We now look at 6 crystals of space group Cm. Their band gaps, as given below, come from PBE0 calculations carried out in VASP 6.6.1. The crystal structures were not relaxed with the same method. That step had already been done with r2SCAN+D3(BJ). We should keep in mind that the mean atomic mass comes from the formula alone, not from the calculations.

| crystal | mean atomic mass (u) | band gap (eV) |
|---|---|---|
| Bi5SbTe9 | 154.34 | 1.242 |
| Bi5SbTe4S5 | 122.49 | 1.263 |
| Bi5SbTe8S | 147.97 | 1.414 |
| Bi5SbTe2S7 | 109.75 | 1.443 |
| Ti2Sn3Se5S5 | 67.13 | 1.546 |
| Bi5SbS9 | 97.01 | 1.773 |

The largest band gap in the table belongs to Bi5SbS9 (1.773 eV). The smallest band gap belongs to Bi5SbTe9 (1.242 eV). Crystals with a larger band gap mostly have a lower mean atomic mass, although this is a tendency rather than a strict rule. Compare Bi5SbTe8S with Bi5SbTe4S5. Although the band gap of Bi5SbTe8S (1.414 eV) is larger than that of Bi5SbTe4S5 (1.263 eV), the mean atomic mass of Bi5SbTe8S (147.97 u) is higher than that of Bi5SbTe4S5 (122.49 u). Calculations of this kind do not tell us whether all of these crystals can actually be made. Some of them exist only on paper.